Calculated density of states near the Fermi level and Fermi velocity for crystals that contain niobium

Calculations with PBEsol+SOC in FLEUR MaX-R8.1 were carried out for 12 crystals that contain niobium, and the resulting density of states near the Fermi level and Fermi velocity are tabulated below. Structures relaxed beforehand with PBEsol were used. The mean atomic mass column follows directly from the formula, not from the calculations.

```
crystal  structure  mean atomic mass (u)  DOS within 0.2 eV of the Fermi level (states/eV per atom)  mean Fermi velocity (×10⁵ m/s)
NbRu     CsCl type                  97.0                                                       1.53                            3.41
NbIr          Pmma                 142.6                                                       0.95                            4.04
NbC        WC type                  52.5                                                       0.81                            3.69
TaNbC2       P-6m2                  74.5                                                       0.80                            3.48
NbAg          Cmmm                 100.4                                                       0.75                            5.44
Nb2RuMo     P4/mmm                  95.7                                                       0.47                            3.97
NbPd3       I4/mmm                 103.0                                                       0.47                            4.57
NbNi3       I4/mmm                  67.2                                                       0.42                            4.02
NbP        WC type                  61.9                                                       0.29                            3.00
NbAs       WC type                  83.9                                                       0.20                            3.20
TaNbP2       P-6m2                  84.0                                                       0.18                            3.16
NbAl3       I4/mmm                  43.5                                                       0.16                            2.86
```

The Fermi velocity mostly increases along with the mean atomic mass. This does not hold for NbRu and NbNi3. The mean atomic mass of NbRu is higher, 97.0 u against 67.2 u, while its Fermi velocity is lower, 3.41 ×10⁵ m/s against 4.02 ×10⁵ m/s. The Fermi velocity ranges from 2.86 ×10⁵ m/s for NbAl3 to 5.44 ×10⁵ m/s for NbAg.